We now look at 9 crystals that contain tellurium. Their minimum direct gap and volume per atom, as given below, come from r2SCAN+D3(BJ) calculations carried out in VASP. The mean atomic mass is not a calculated result. It follows directly from the chemical formula.

```
crystal	minimum direct gap (eV)	volume per atom (Å³)	mean atomic mass (u)
GaTlTeSe (R3m)	0.29	30.09	120
BiSbTe3 (P3m1)	0.42	33.79	143
Bi5SbTe5Se4 (P3m1)	0.57	31.80	141
As2Te3 (C2/m)	0.65	29.00	107
Bi2Te2Se (Cm)	0.68	32.67	150
Ga4TeSe3 (P2/m)	1.08	26.04	80
Bi6Te3Se4S2 (P-1)	1.17	30.27	134
W3MoTe4S4 (P3m1)	1.31	21.20	107
WTeSe (P6_3mc)	1.39	22.83	130
```

WTeSe has the largest minimum direct gap of the table, 1.39 eV. At the other end is GaTlTeSe, with 0.29 eV. There is a general tendency for the volume per atom to be smaller in crystals whose minimum direct gap is larger. An exception appears with Bi2Te2Se and GaTlTeSe. The volume per atom of Bi2Te2Se is larger (32.67 Å³, against 30.09 Å³ for GaTlTeSe), even though Bi2Te2Se has the larger minimum direct gap (0.68 eV, against 0.29 eV).